## Calculated band gap, surface energy and mean nearest-neighbour distance of films that contain tellurium

This table collects r2SCAN results for the band gap, surface energy and mean nearest-neighbour distance of 8 films that contain tellurium. I performed the calculations with the unnamed code.

```
crystal            crystal structure    film  band gap (eV)  surface energy (J/m²)  mean nearest-neighbour distance (Å)
InMo3Te3(0001)                P6_3/m  11.5 Å           0.00                  0.813                               2.7936
ThSbTe(100)                   P4/nmm  10.9 Å           0.00                  0.789                               3.1864
LaBiTeO2(100)                   I4mm   8.1 Å           1.82                  0.753                               2.3818
Cd5TeSeS3(11-20)                 R3m   6.4 Å           1.95                  0.381                               2.5427
Zn5Te4Se(11-20)                  R3m   6.4 Å           2.00                  0.334                               2.5398
Zn2BeTeSe2(11-20)               P3m1   4.0 Å           3.19                  0.330                               2.2969
SrCaTe2(110)                  P4/mmm  12.9 Å           2.23                  0.328                               3.2148
ZnCdTe2(11-20)                  P3m1   6.6 Å           2.31                  0.246                               2.6511
```

I find the highest surface energy for InMo3Te3(0001) and the lowest for ZnCdTe2(11-20), at 0.813 J/m² and 0.246 J/m² respectively. As a rule, though not without exceptions, the crystals with a larger band gap are those whose surface energy is lower. An exception: Zn2BeTeSe2(11-20) has a larger band gap than SrCaTe2(110) (3.19 eV against 2.23 eV), yet its surface energy of 0.330 J/m² is higher than the 0.328 J/m² of SrCaTe2(110). I find a mean surface energy of 0.303 J/m² for the 3 crystals that contain zinc, and of 0.613 J/m² for all others.